Calculated mean nearest-neighbour distance and density of crystals that contain lead

Below are the mean nearest-neighbour distance and density of 13 crystals that contain lead. They come from LDA calculations in CP2K. Mean atomic masses are taken from the formula alone.

| crystal | structure | mean nearest-neighbour distance (Å) | density (g/cm³) | mean atomic mass (u) |
|---|---|---|---|---|
| SnPbTe2 | Pmm2 | 3.0904 | 7.68 | 145 |
| Zn2HgPb | F-43m | 2.9851 | 10.92 | 135 |
| SnPbTeSe | P4/mmm | 3.0661 | 7.61 | 133 |
| SnPb3Se4 | P4mm | 2.8870 | 8.23 | 132 |
| SnPb4TeS4 | R3m | 2.9010 | 7.81 | 120 |
| Sn4Pb4Te3SeS4 | I4/mmm | 2.9749 | 7.25 | 118 |
| MgCdPb2As4 | I-4 | 2.6147 | 6.29 | 106 |
| LaPbS2 | P4/mmm | 2.9060 | 6.90 | 103 |
| SiGe2Pb | Cm | 2.4648 | 6.44 | 95 |
| MgSn2PbO4 | I4mm | 2.0778 | 6.44 | 67 |
| SiGePb2O6 | Cm | 1.8522 | 7.39 | 61 |
| Ti2SiPbO8 | P3m1 | 1.7240 | 2.73 | 38 |
| Si5PbC6 | Cm | 1.8871 | 5.26 | 35 |

A trend links the two properties. When the mean atomic mass is higher, the mean nearest-neighbour distance is usually larger as well. An exception is SnPb3Se4. Its mean atomic mass of 132 u is higher than the 118 u of Sn4Pb4Te3SeS4. Its mean nearest-neighbour distance of 2.8870 Å is smaller than the 2.9749 Å of Sn4Pb4Te3SeS4.